### Computed values for point defects in crystals that contain copper: defect formation energy and outward shift of the neighbours

Below are the defect formation energy and outward shift of the neighbours of 7 point defects in crystals that contain copper. All values come from calculations with r2SCAN in VASP.

```
crystal   crystal structure                                             defect  defect formation energy (eV)  mean outward shift of neighbours (Å)
AlNiCu                 P3m1                Ni-on-Al antisite, cell of 27 atoms                         −0.40                                −0.026
CrCuS2                  R3m                       Cu vacancy, cell of 27 atoms                          0.36                                 0.012
Al4CuIr                I422                       Cu vacancy, cell of 23 atoms                          1.07                                −0.031
NiCuSe2                P3m1  Se-on-Cu antisite (site 1 of 3), cell of 36 atoms                          1.34                                 0.130
CuPd              CsCl type                       Cu vacancy, cell of 31 atoms                          1.44                                −0.054
CuP2                 P2_1/c                 P-on-Cu antisite, cell of 24 atoms                          2.42                                 0.123
CeCu2Si2             I4/mmm                       Ce vacancy, cell of 24 atoms                          4.50                                −0.015
```

In this table, the outward shift of the neighbours and the defect formation energy show no clear relation to each other. Of the crystals in the table, the Se-on-Cu antisite in NiCuSe2 has the largest outward shift of the neighbours (0.130 Å) and the Cu vacancy in CuPd has the smallest outward shift of the neighbours (−0.054 Å).

Defect energies here are for neutral defects, with atoms exchanged with the pure elements.